We calculate the band gaps of 9 crystals with the cubic perovskite structure. We use r2SCANh and run the calculations in VASP. The table below shows the results. PBEsol provides the relaxed structures. The calculations here start from them. Mean atomic mass is a property of the formula. It is not an output of the calculations.

```
crystal  mean atomic mass (u)  band gap (eV)
CaTiO3                  27.19           3.17
ZrSnO3                  51.59           2.70
BaZrO3                  55.31           4.54
PbTiO3                  60.61           2.62
PbZrO3                  69.28           3.51
RbCaBr3                 73.05           5.49
SnPbO3                  74.78           2.97
HfPbO3                  86.74           3.57
RbCdBr3                 87.52           2.15
```

In this table the mean atomic mass and the band gap show no clear relation. HfPbO3 and RbCdBr3 have nearly the same mean atomic mass, 86.74 u and 87.52 u. Their band gap differs clearly: 3.57 eV against 2.15 eV. The band gap ranges from 2.15 eV for RbCdBr3 to 5.49 eV for RbCaBr3.